Table of crystals that contain niobium with their formation energy and mean nearest-neighbour distance

The table lists the formation energy and mean nearest-neighbour distance of 14 crystals that contain niobium, calculated with HSE06 in the unnamed code. The formula alone fixes the mean atomic mass, so this column does not depend on the calculations.

```
crystal,mean atomic mass (u),formation energy (eV/atom),mean nearest-neighbour distance (Å)
Nb4CN2 (I-4m2),58.8,-0.950,2.15
Ta3NbSi2 (Fmm2),115.3,-0.680,2.60
NbV5C3 (P31m),42.6,-0.606,2.00
NbSe (NiAs type),85.9,-0.689,2.62
NbMoAs4 (P2/m),81.4,-0.491,2.56
Nb3B2 (P4/mbm),60.1,-0.788,2.22
NbW2Si6 (C222),69.9,-0.408,2.54
Nb3Mo (Fm-3m),93.7,-0.052,2.81
Ti2Nb4C3 (P-3m1),55.9,-0.679,2.16
NbBiO4 (I4_1/a),61.0,-2.109,1.96
Ti2NbMoN2 (Imm2),52.1,-0.970,2.04
Nb5Se4 (I4/m),86.7,-0.849,2.62
Nb2V3Mo (R-3m),72.4,-0.148,2.67
LuNbO4 (I4_1/a),55.3,-3.258,1.94
```

The formation energy ranges from -3.258 eV/atom for LuNbO4 to -0.052 eV/atom for Nb3Mo. The formation energy and the mean nearest-neighbour distance tend to rise together: a higher formation energy usually comes with a larger mean nearest-neighbour distance. NbV5C3 runs against this tendency: its formation energy is higher than that of Nb5Se4 (-0.606 eV/atom against -0.849 eV/atom), yet its mean nearest-neighbour distance is smaller (2.00 Å against 2.62 Å).